## Calculated surface energy, mean nearest-neighbour distance and minimum direct gap for films that contain aluminium

For 11 films that contain aluminium, surface energy, mean nearest-neighbour distance and minimum direct gap were calculated with PBEsol in VASP. The table sums up what came out.

```
crystal          crystal structure    film  surface energy (J/m²)  mean nearest-neighbour distance (Å)  minimum direct gap (eV)
Al2O3(11-20)                   R-3   4.8 Å                   1.63                                1.756                      3.5
TaAlO4(100)                   C2/m  17.4 Å                   1.57                                1.865                      3.8
Li2AlGaO4(010)                C2/m   7.1 Å                   1.90                                1.896                      2.7
AlIn2N3(100)                Cmc2_1  10.2 Å                   1.61                                1.965                      0.9
Al3Ga2AsP4(010)                 Cm   3.9 Å                   0.73                                2.304                      2.1
GaAlP2(100)                 Pmn2_1   7.7 Å                   0.83                                2.321                      1.8
AlP(110)               zinc blende   9.7 Å                   0.99                                2.343                      1.2
AlGa2Sb3(100)                 Imm2   4.3 Å                   0.50                                2.609                      1.3
AlSb(10-10)               wurtzite   3.8 Å                   0.50                                2.630                      2.0
GaAlSb2(11-20)                 R3m  13.0 Å                   0.60                                2.647                      0.8
Al2InSb3(11-20)               P3m1   4.4 Å                   0.47                                2.657                      1.4
```

- For minimum direct gap, the range runs from 0.8 eV for GaAlSb2(11-20) up to 3.8 eV for TaAlO4(100).
- In most cases a larger mean nearest-neighbour distance goes along with a smaller minimum direct gap.
- AlSb(10-10) goes against this: its mean nearest-neighbour distance is larger than that of AlIn2N3(100) (2.630 Å against 1.965 Å), yet its minimum direct gap is larger (2.0 eV against 0.9 eV).
- For minimum direct gap, the mean is 3.3 eV across the 3 crystals that contain oxygen and 1.4 eV across the others.